Below we give the maximum zone-centre phonon frequency without LO shift, minimum optical phonon frequency and volume per atom for 7 crystals of space group Immm that contain oxygen, as calculated with PET-OMAD-S in UPET.

```
crystal     max. phonon at Γ, no LO shift (cm⁻¹)  min. optical phonon at Γ (cm⁻¹)  volume per atom (Å³)
HfTiGe2O8                                 807.57                               74                10.419
Zr2HfTiO8                                 772.35                               56                12.012
Mg3Hg2O5                                  569.20                               37                11.493
RbO                                       830.66                               91                21.681
HfTiSi2O8                                 862.18                               74                 9.605
La3Si2N3O4                                929.94                               99                11.921
La3Mo2N3O4                                700.45                              −46                13.451
```

Across the table, the maximum zone-centre phonon frequency without LO shift gives no clear indication of the volume per atom. For the 3 entries that contain titanium, the average volume per atom comes to 10.679 Å³, while the remaining entries average 14.636 Å³. With 21.681 Å³, RbO reaches the largest volume per atom of the set. HfTiSi2O8 marks the other end with 9.605 Å³. We list imaginary phonon frequencies as negative numbers. Any negative entry therefore indicates that the structure is unstable in the form given.